The volume per atom, lattice parameter c and basal-plane Drude plasma energy of 8 crystals of space group R-3m that contain nitrogen appear in the table that follows. They come from calculations with PBEsol, carried out in Quantum ESPRESSO. The mean atomic mass is simply worked out from the formula, and so stands apart from the calculated values.

```
crystal  volume per atom (Å³)  mean atomic mass (u)    c (Å)  basal-plane Drude plasma energy (eV)
Ba2N                     33.6                  96.2  22.4736                                 2.601
Sr2N                     28.6                  63.1  20.6703                                 3.014
Ca2N                     23.2                  31.4  19.0530                                 3.215
InCd2N                   18.2                  88.4  21.6959                                 5.666
Mg2InN                   16.8                  44.4  22.4834                                 5.959
Zn2InN                   14.7                  64.9  20.1420                                 5.654
InCu2N                   13.2                  64.0  18.4643                                 7.391
Zr2CN                    12.3                  52.1  15.9900                                 6.484
```

Crystals with a larger volume per atom tend, on the whole, to have a lower basal-plane Drude plasma energy. This does not hold for every pair. Although the volume per atom of InCd2N (18.2 Å³) is larger than that of Zn2InN (14.7 Å³), the basal-plane Drude plasma energy of InCd2N is higher: 5.666 eV against 5.654 eV.